Here we list mean nearest-neighbour distance, elastic constant C13 and bulk modulus for 11 crystals of space group P3m1 that contain nitrogen. The calculations used SevenNet-0 and were run in SevenNet. These calculations do not show whether all of these crystals can be made. Some exist only on paper.

| crystal | mean nearest-neighbour distance (Å) | C13 (GPa) | bulk modulus (GPa) |
|---|---|---|---|
| ZrHfNbN3 | 2.24 | 249 | 289.92 |
| TaWCN | 2.21 | 176 | 306.26 |
| NbVCN | 2.14 | 155 | 267.34 |
| AlWN2 | 1.94 | 137 | 180.62 |
| YScAl2In2N6 | 2.23 | 111 | 182.14 |
| AlBAsN | 1.78 | 103 | 141.14 |
| Y3AlIn2N6 | 2.15 | 91 | 115.29 |
| AlBPN | 1.78 | 89 | 124.51 |
| Al4SbPN2 | 2.15 | 66 | 75.55 |
| AlBSbN | 1.78 | 61 | 79.82 |
| Al2Ga4AsN5 | 2.00 | 54 | 110.00 |

The table shows a trend. Where the elastic constant C13 is higher, the bulk modulus is mostly higher. Compare Al4SbPN2 and Al2Ga4AsN5. Al4SbPN2 has the higher elastic constant C13, 66 GPa against 54 GPa. But its bulk modulus is lower, 75.55 GPa against 110.00 GPa. The 8 crystals that contain aluminium have a mean elastic constant C13 of 89 GPa. The others have a mean of 193 GPa.